## Computed mean nearest-neighbour distances for a set of crystals of three elements

For 13 crystals of three elements I computed the mean nearest-neighbour distances with PBEsol in the unnamed code. The table gives the results. The mean atomic mass requires no calculation beyond the formula itself.

| crystal | structure | mean nearest-neighbour distance (Å) | mean atomic mass (u) |
|---|---|---|---|
| CoRu2Sn | P4/mmm | 2.6140 | 94.9 |
| BaCu2O2 | I4_1/amd | 1.9739 | 59.3 |
| AlGa2As3 | Imm2 | 2.4510 | 65.2 |
| LaMnGe | P4/nmm | 2.6580 | 88.8 |
| TaNb7N8 | P-6m2 | 2.1886 | 59.0 |
| Co3Pd2Si10 | R-3m | 2.3146 | 44.7 |
| Mg5ZnO6 | Amm2 | 2.0104 | 23.6 |
| MgHgTe2 | P-4m2 | 2.7943 | 120.0 |
| TiW3O8 | P2/m | 1.9637 | 60.6 |
| GeSn3O8 | P312 | 1.8527 | 46.4 |
| TaAl5Rh4 | P4/mmm | 2.5916 | 72.8 |
| Al2PN | P4/mmm | 2.3028 | 24.7 |
| FeSbTe | P2_1/c | 2.4986 | 101.7 |

The largest mean nearest-neighbour distance I found is that of MgHgTe2 (2.7943 Å). The smallest mean nearest-neighbour distance is that of GeSn3O8 (1.8527 Å). Broadly, the mean nearest-neighbour distance rises with the mean atomic mass across the table, though not in every case.

TiW3O8 and Co3Pd2Si10 go against this. TiW3O8 has the higher mean atomic mass of the two (60.6 u against 44.7 u), but its mean nearest-neighbour distance of 1.9637 Å is smaller than the 2.3146 Å of Co3Pd2Si10. BaCu2O2 likewise does not follow the tendency when compared with Al2PN. Its mean atomic mass is higher (59.3 u versus 24.7 u), but its mean nearest-neighbour distance is smaller (1.9739 Å versus 2.3028 Å).